**Volume per atom and elastic constant C44 calculated for crystals of space group R3m that contain arsenic**

Listed here are 13 crystals of space group R3m that contain arsenic together with their volume per atom and elastic constant C44, which were obtained from MACE-MPA-0 calculations in MACE. The mean atomic mass is not a calculated result but follows directly from the chemical formula.

\begin{tabular}{lrrr}
\hline
crystal & mean atomic mass (u) & volume per atom (Å³) & C44 (GPa) \\
\hline
Al2Ga3Bi2As3 & 90.6 & 27.60 & 18 \\
In8As4P3N & 82.8 & 26.43 & 20 \\
AlGa3Sb2As2 & 78.7 & 26.78 & 24 \\
AlIn4As3P2 & 77.3 & 27.04 & 21 \\
Al3GaIn3As7 & 72.8 & 25.96 & 21 \\
CuGeAsSe & 72.5 & 22.43 & 20 \\
Ga2In3AsP4 & 68.3 & 24.98 & 27 \\
Ga2In3AsN4 & 61.5 & 16.53 & 38 \\
Ga8As4P3N & 60.3 & 20.97 & 33 \\
Al4In3As3P4 & 57.2 & 24.15 & 27 \\
Ga7As3PN3 & 56.1 & 17.95 & 33 \\
Al4Sb2AsN & 55.0 & 22.76 & 25 \\
Al8As4P3N & 38.9 & 20.33 & 32 \\
\hline
\end{tabular}

Of all entries, Al2Ga3Bi2As3 has the lowest elastic constant C44 at 18 GPa, whereas Ga2In3AsN4 reaches 38 GPa, the highest elastic constant C44 listed. In most cases, a higher elastic constant C44 goes together with a smaller volume per atom. This does not hold for AlGa3Sb2As2 compared with CuGeAsSe. With a higher elastic constant C44, 24 GPa versus 20 GPa, AlGa3Sb2As2 nonetheless has a larger volume per atom, 26.78 Å³ versus 22.43 Å³. The tendency is also broken by AlIn4As3P2 and In8As4P3N, since AlIn4As3P2, despite its higher elastic constant C44 (21 GPa, compared with 20 GPa for In8As4P3N), has a volume per atom of 27.04 Å³, which is larger than the 26.43 Å³ of In8As4P3N. A mean elastic constant C44 of 30 GPa is found for the 6 entries that contain nitrogen, while the remaining entries give 23 GPa.

Some of these crystals exist only on paper, and calculations of this kind cannot show whether all of them can be made.